Volume per atom and density: results for crystals that contain boron

This table covers 20 crystals that contain boron. Listed are volume per atom and density, calculated at the PBEsol level with Quantum ESPRESSO.

| crystal | structure | volume per atom (Å³) | density (g/cm³) |
|---|---|---|---|
| ScBP2 | Amm2 | 15.42 | 3.169 |
| B2AsN | P-4m2 | 9.42 | 4.872 |
| Ni6Sn2B | P-62m | 12.14 | 9.124 |
| ZrHf2B6 | R-3m | 9.86 | 9.598 |
| K3Ta2NbB2O12 | Amm2 | 13.11 | 4.976 |
| InB3P4 | P-4m2 | 14.28 | 3.942 |
| In3BAs4 | R3m | 24.55 | 5.538 |
| Al3BAs2P2 | Fmm2 | 19.04 | 3.309 |
| B2AsP | R3m | 12.59 | 4.204 |
| ScPb3B3 | R3m | 22.72 | 7.298 |
| Sc5BN6 | P3m1 | 12.86 | 3.440 |
| Al3GaB2N6 | P3m1 | 9.14 | 3.880 |
| B6Sb3AsP2 | P31m | 14.95 | 5.249 |
| TiAl2B6 | R-3m | 8.44 | 3.645 |
| GaBAsN | R3m | 12.73 | 5.528 |
| PtB | P6_3/mmc | 11.04 | 15.490 |
| ZrB12 | Fm-3m | 7.69 | 3.672 |
| InB5N6 | Cm | 7.82 | 4.478 |
| SrAl2B2O7 | R32 | 13.97 | 2.727 |
| VWBC | Amm2 | 9.22 | 11.597 |

At the top of the volume per atom range is In3BAs4 with 24.55 Å³. At the bottom is ZrB12 with 7.69 Å³. Across these crystals, volume per atom and density vary without a clear connection. Density is the mean atomic mass divided by the volume per atom. With mass in u and volume in Å³, multiplying by 1.6605 gives g/cm³.

Calculations like these say nothing about whether every crystal here can be made, and some are known only on paper.